### Calculated longitudinal speed of sound, transverse speed of sound and density of states near the Fermi level of crystals with the rock-salt structure that contain nitrogen

This table gives the longitudinal speed of sound, transverse speed of sound and density of states near the Fermi level of 6 crystals with the rock-salt structure that contain nitrogen as calculated with PBEsol in VASP.

| crystal | longitudinal speed of sound (km/s) | transverse speed of sound (km/s) | DOS within 0.2 eV of the Fermi level (states/eV per atom) |
|---|---|---|---|
| ThN | 5.12 | 2.780 | 0.465 |
| SnN | 5.18 | 2.466 | 0.456 |
| LuN | 5.78 | 3.594 | 0.042 |
| InN | 6.12 | 3.510 | 0.009 |
| ZrN | 8.06 | 4.620 | 0.324 |
| ScN | 9.96 | 6.156 | 0.031 |

As a rule, where the density of states near the Fermi level is higher, the longitudinal speed of sound is lower. The density of states near the Fermi level of ZrN is higher than that of LuN, 0.324 states/eV per atom compared with 0.042 states/eV per atom, and still its longitudinal speed of sound is higher: 8.06 km/s for ZrN, 5.78 km/s for LuN. The density of states near the Fermi level spans from 0.009 states/eV per atom for InN to 0.465 states/eV per atom for ThN.